Elastic constant C13, bulk modulus, estimated Vickers hardness and elastic constant C11 in a set of crystals that contain arsenic

We consider 18 crystals that contain arsenic. Their elastic constant C13, bulk modulus, estimated Vickers hardness and elastic constant C11 were calculated with UPET 0.3.1 at the PET-MAD-S 1.6 level and are listed below.

```
crystal     structure  C13 (GPa)  bulk modulus (GPa)  estimated Vickers hardness (GPa)  C11 (GPa)
Al3Ga3AsN5       P3m1         91               158.2                             12.24        256
AlGa2As2N       I-4m2         65                91.3                              7.83        171
Al3AsPN          P3m1         57                94.7                              6.95        144
Ga2AsP          P-4m2         49                69.3                              6.79        138
AlInAs2         P-4m2         49                62.8                              4.73        111
Ga3AsPN          P3m1         49                92.4                              7.44        155
GaAlAs2         P-4m2         49                66.6                              6.03        128
AlGa2As3        I-4m2         47                65.3                              6.05        126
In5SbAs2P2      I-4m2         45                56.0                              3.79         95
Ga3As2N          P3m1         45                84.8                              6.19        132
Al3Sb2As        I-4m2         41                55.4                              4.82        102
GaB6Sb2As5        R3m         41               110.5                             12.92        232
In6AsP5          P3m1         37                63.3                              4.33        108
Al5As3P2          R3m         35                71.9                              6.41        137
Al4As3P           R3m         34                70.5                              6.22        134
Al3Ga3AsP5       P3m1         33                78.1                              7.15        147
Ga2AsP            R3m         31                69.7                              6.73        137
In2SbAs           R3m         30                48.4                              3.24         80
```

As the estimated Vickers hardness increases, the elastic constant C11 mostly increases too. AlGa2As3 and GaAlAs2 form an exception: with estimated Vickers hardness values of 6.05 GPa and 6.03 GPa, the elastic constant C11 of AlGa2As3 (126 GPa) is lower than that of GaAlAs2 (128 GPa). For the 4 crystals that contain indium, the estimated Vickers hardness averages 4.02 GPa, against 7.41 GPa for the other crystals. GaB6Sb2As5 shows the highest estimated Vickers hardness in the table (12.92 GPa), while the lowest belongs to In2SbAs (3.24 GPa).